Given: the density, Poisson's ratio and volume per atom of 12 crystals of space group I4/mmm that contain platinum, as calculated with MACE-MPA-0 in MACE 0.3.16.

\begin{tabular}{lrrr}
\hline
crystal & density (g/cm³) & Poisson's ratio & volume per atom (Å³) \\
\hline
Fe4Pt & 10.85 & 0.3370 & 12.806 \\
FeNi4Pt3 & 13.89 & 0.3238 & 13.087 \\
FeCo2Pt2 & 14.17 & 0.3595 & 13.220 \\
CoNiPt2 & 15.63 & 0.3167 & 13.488 \\
AgPt2BiO4 & 11.52 & 0.3832 & 13.887 \\
Fe2Pd3Pt2 & 13.30 & 0.3558 & 14.640 \\
FeCoPt6 & 17.99 & 0.3292 & 14.826 \\
Ga2PdPt5 & 16.56 & 0.3581 & 15.308 \\
HfCo2Pt2 & 14.46 & 0.4170 & 15.764 \\
ZrCo2Pt2 & 12.39 & 0.3995 & 16.059 \\
ZrPt8 & 18.91 & 0.3599 & 16.115 \\
PtBi2 & 13.13 & 0.4056 & 25.835 \\
\hline
\end{tabular}

Crystals with a larger volume per atom mostly have a higher Poisson's ratio. FeCoPt6 breaks this tendency: its volume per atom is larger than that of FeCo2Pt2 (14.826 Å³ against 13.220 Å³), yet its Poisson's ratio is lower (0.3292 against 0.3595). For the 5 crystals that contain iron, the mean Poisson's ratio is 0.3411. For the rest it is 0.3771. HfCo2Pt2 has the highest Poisson's ratio in the table, 0.4170. CoNiPt2 has the lowest Poisson's ratio, 0.3167.